**Table of elastic constant C11 and density for crystals of space group R3m**

Below are the elastic constant C11 and density of 11 crystals of space group R3m. The values come from MACE-MPA-0 calculations done in MACE, not from measurement.

| crystal | C11 (GPa) | density (g/cm³) |
|---|---|---|
| Zn4CdHg3Se8 | 71.2 | 6.16 |
| B7Sb3P4 | 200.6 | 4.58 |
| Al4As3P | 145.0 | 3.33 |
| V2MnCoSb2 | 205.2 | 7.71 |
| Al3Ga2AsN4 | 222.8 | 4.37 |
| Co2NiPt | 377.4 | 12.32 |
| Ge4Te3Se | 70.3 | 5.71 |
| BaZrO2 | 112.1 | 5.44 |
| CdZnS2 | 90.0 | 4.34 |
| CoAuSe2 | 72.8 | 7.86 |
| Ta2Ni3Ru2Si8 | 194.4 | 7.13 |

In this table, the density and the elastic constant C11 show no clear relation. Although the density of Al3Ga2AsN4 (4.37 g/cm³) is close to that of CdZnS2 (4.34 g/cm³), their elastic constant C11 differs clearly, 222.8 GPa for Al3Ga2AsN4 and 90.0 GPa for CdZnS2. Co2NiPt has the highest elastic constant C11 in the table, 377.4 GPa, and Ge4Te3Se the lowest, 70.3 GPa.